This table contains calculated values of effective electron mass and band gap for 8 crystals of 5 elements. The calculations used PBE and were carried out in VASP 6.6.1.

```
crystal         structure  electron mass (mₑ)  band gap (eV)
MgTiGeSnO6             R3                0.74          1.178
MgCdWMoO8              P2                2.03          2.606
Mg2Zn2Ge3SnO12         R3                0.26          2.393
BaZrSnPbO6           P4mm                0.44          2.137
BaCaHfTiO6          F-43m                0.65          2.431
Al2Ga2SbAs2P           P2                0.07          0.411
Rb3Ag2AuC6N6          P-1                0.87          3.264
AlInHgSe2O2            C2                0.24          0.833
```

On the whole, band gap follows effective electron mass. Entries with a larger effective electron mass mostly show a larger band gap. The tendency does not hold for MgTiGeSnO6 compared with Mg2Zn2Ge3SnO12. Although the effective electron mass of MgTiGeSnO6 is larger (0.74 mₑ against 0.26 mₑ), its band gap, 1.178 eV, is smaller than the 2.393 eV of Mg2Zn2Ge3SnO12.